### Calculated density and mean nearest-neighbour distance, crystals that contain tungsten

This entry records the density and mean nearest-neighbour distance of 12 crystals that contain tungsten. The values came from r2SCAN calculations run in VASP 6.6.1.

```
crystal            density (g/cm³)  mean nearest-neighbour distance (Å)
W2MoO9 (Cmmm)                5.598                                1.902
Mg3WO6 (P2_1/c)              5.748                                1.954
Ti2NbWO8 (Pm)                6.293                                1.955
MgWO4 (P2/c)                 6.914                                1.874
Ti4WC5 (R-3m)                7.103                                2.160
TiAl2W (Pmmm)                7.660                                2.707
Ti2AlW (P4_2/mmc)            7.965                                2.559
Cr5W2N7 (P-6m2)              9.827                                2.064
W3Mo5N8 (P-3m1)             11.753                                2.158
AlW2Mo (Imm2)               13.121                                2.671
Ta2WN3 (P3)                 14.446                                2.064
Ta5W3 (P2/m)                17.584                                2.759
```

In most cases, a crystal with a higher density also showed a larger mean nearest-neighbour distance. Against this tendency, the mean nearest-neighbour distance of Ta2WN3 (2.064 Å) was smaller than that of TiAl2W (2.707 Å), even though Ta2WN3 had the higher density (14.446 g/cm³ against 7.660 g/cm³). The mean density was 6.138 g/cm³ among the 4 crystals that contain oxygen and 11.182 g/cm³ among the rest.